Results for crystals of space group R3c, minimum direct gap and mean nearest-neighbour distance

Below are minimum direct gap and mean nearest-neighbour distance for 11 crystals of space group R3c. Every value comes from LDA calculations done in SIESTA 5.4.2.

| crystal | minimum direct gap (eV) | mean nearest-neighbour distance (Å) |
|---|---|---|
| ScAlO3 | 4.84 | 1.90 |
| LiTaO3 | 3.73 | 1.93 |
| AlBiO3 | 2.67 | 1.99 |
| NaNbO3 | 2.58 | 1.99 |
| Na3AsS3 | 2.24 | 2.51 |
| ScCrO3 | 1.31 | 1.95 |
| CrSbO3 | 1.16 | 1.99 |
| CrBiO3 | 0.83 | 2.03 |
| LiBiO3 | 0.74 | 2.01 |
| NaTaSe3 | 0.64 | 2.50 |
| NaBiO3 | 0.54 | 2.14 |

ScAlO3 has the largest minimum direct gap of the set, 4.84 eV, while the smallest minimum direct gap is that of NaBiO3, 0.54 eV. Sorting by minimum direct gap roughly reverses the order by mean nearest-neighbour distance, with a larger minimum direct gap usually meaning a smaller mean nearest-neighbour distance. Compared with LiBiO3, Na3AsS3 has a larger minimum direct gap, 2.24 eV against 0.74 eV, and nevertheless a larger mean nearest-neighbour distance, 2.51 Å against 2.01 Å. Also off the trend are AlBiO3 and ScCrO3. The minimum direct gap of AlBiO3 is larger (2.67 eV against 1.31 eV), while its mean nearest-neighbour distance is larger than that of ScCrO3 (1.99 Å against 1.95 Å).